This memo covers 12 crystals of three elements. Their band gap and formation energy come from PBEsol calculations run in ABINIT 10.8.3 and are given in the table that follows. Do not count the mean atomic mass among the computed results. It is fixed by the formula.

| crystal | structure | mean atomic mass (u) | band gap (eV) | formation energy (eV/atom) |
|---|---|---|---|---|
| Ta3Nb4P7 | C2/m | 80.8 | 0.00 | -0.68 |
| Co2MoGe | Heusler | 71.6 | 0.00 | 0.05 |
| Mg5Te4Se | I-4 | 71.1 | 2.29 | -0.90 |
| W3SnO8 | Immm | 66.5 | 0.00 | -1.80 |
| ZrGeO4 | R-3m | 38.0 | 1.74 | -2.25 |
| TiTaW2 | Pmmm | 149.1 | 0.00 | -0.02 |
| GaAlSb2 | F-43m | 85.1 | 0.25 | -0.12 |
| ZrSi4C5 | I-4 | 26.4 | 1.75 | -0.12 |
| AlGa3O6 | Pm | 33.2 | 2.30 | -2.11 |
| B3P2N | P3m1 | 18.1 | 0.67 | -0.31 |
| ScInO3 | R3c | 41.6 | 2.83 | -2.59 |
| NbSiC2 | P3m1 | 36.3 | 0.00 | 0.09 |

Averaged over the 4 crystals that contain oxygen, the band gap is 1.72 eV, compared with 0.62 eV for the remaining crystals. Sorting by formation energy and by band gap gives broadly opposite orders, since crystals with a higher formation energy tend to have a smaller band gap.

ZrSi4C5 and W3SnO8 go against this tendency. The formation energy of ZrSi4C5 (-0.12 eV/atom) is higher than that of W3SnO8 (-1.80 eV/atom), yet its band gap (1.75 eV) is larger than the band gap of W3SnO8 (0.00 eV). A second exception is GaAlSb2, which has a higher formation energy than Ta3Nb4P7 (-0.12 eV/atom against -0.68 eV/atom), yet its band gap is larger than that of Ta3Nb4P7 (0.25 eV against 0.00 eV).